For 10 crystals of space group R3, the volume per atom and elastic constant C33 were calculated in SevenNet 0.13.0 at the SevenNet-0 level and are listed in the table.

```
crystal         volume per atom (Å³)  C33 (GPa)
HfZn2GeO6                      10.85     265.96
Lu3ScAl2Ga2O12                 10.91     185.24
Li2TaBiO6                      11.47     177.05
Ni3RuSi4                       11.93     235.19
ScIn3O6                        12.97     197.10
CaZn5O6                        13.14     139.37
GaIn2BiO6                      13.30     159.51
LaLuYAlO6                      13.59     200.55
GaIn2BiS6                      22.95      87.43
GaIn2BiSe6                     26.93      64.28
```

At the two ends of the elastic constant C33 range are HfZn2GeO6, with 265.96 GPa, and GaIn2BiSe6, with 64.28 GPa. There is a general tendency for the volume per atom to be smaller in crystals where the elastic constant C33 is higher. LaLuYAlO6 and Li2TaBiO6 break the pattern. LaLuYAlO6 has the higher elastic constant C33, 200.55 GPa to 177.05 GPa, but its volume per atom is larger, 13.59 Å³ to 11.47 Å³. Down the group, the elastic constant C33 drops steadily (GaIn2BiO6 159.51 GPa, GaIn2BiS6 87.43 GPa, GaIn2BiSe6 64.28 GPa).